### Calculated volume per atom and minimum direct gap of crystals of three elements

The following values of volume per atom and minimum direct gap were obtained from rSCAN calculations in GPAW for 8 crystals of three elements. The mean atomic mass follows from the chemical formula alone and is not a result of the calculations.

| crystal | volume per atom (Å³) | mean atomic mass (u) | minimum direct gap (eV) |
|---|---|---|---|
| ScAlN2 (P3m1) | 12.290 | 24.99 | 3.624 |
| InAlN2 (P3m1) | 12.878 | 42.45 | 1.407 |
| LiBeP (P4/nmm) | 13.080 | 15.64 | 1.951 |
| RbCdF3 (cubic perovskite) | 17.053 | 50.97 | 5.643 |
| KLuS2 (R-3m) | 24.552 | 69.55 | 3.574 |
| KYS2 (R-3m) | 25.689 | 48.03 | 3.427 |
| NaSbSe2 (R-3m) | 25.819 | 75.67 | 1.154 |
| HgZnTe2 (P3m1) | 31.900 | 130.29 | 0.452 |

The volume per atom is largest for HgZnTe2, at 31.900 Å³, and smallest for ScAlN2, at 12.290 Å³. As a general tendency, the mean atomic mass is higher where the volume per atom is larger. An exception is found in LiBeP and ScAlN2: although the volume per atom of LiBeP is larger (13.080 Å³ against 12.290 Å³), its mean atomic mass is lower than that of ScAlN2 (15.64 u against 24.99 u).